# Point defects in crystals that contain boron: change in volume per atom and density of states near the Fermi level

The table lists change in volume per atom and density of states near the Fermi level for 10 point defects in crystals that contain boron. All values were calculated with PBEsol in VASP 6.6.1.

```
crystal	crystal structure	defect	change in volume (%)	DOS within 0.4 eV of the Fermi level (states/eV per atom)
TiB	Pnma	6.25% Hf	1.505	0.5
MgBC	P-6m2	8.33% Cl	5.471	0.2
MgHfB4	Pmmm	12.5% Ti	-0.901	0.2
AlBSb2	R3m	Pb-doped, cell of 28 atoms	1.850	0.2
LiB3C3	Amm2	N-doped, cell of 28 atoms	-0.736	0.3
NbMoB4	Pmmm	Cl-doped, cell of 24 atoms	6.799	0.4
CoCuBC	Amm2	Ru-doped, cell of 32 atoms	1.636	0.5
InBSbN	P3m1	25% Si, −1.2% biaxial strain in the (0001) plane	4.031	0.2
FeB4	Pnnm	6.25% C	-0.598	0.4
OsB2	Pmmn	12.5% C	-0.781	0.3
```

There is no clear link between density of states near the Fermi level and change in volume per atom in these data. The change in volume per atom ranges from -0.901 % for MgHfB4 with 12.5% Ti to 6.799 % for Cl-doped NbMoB4.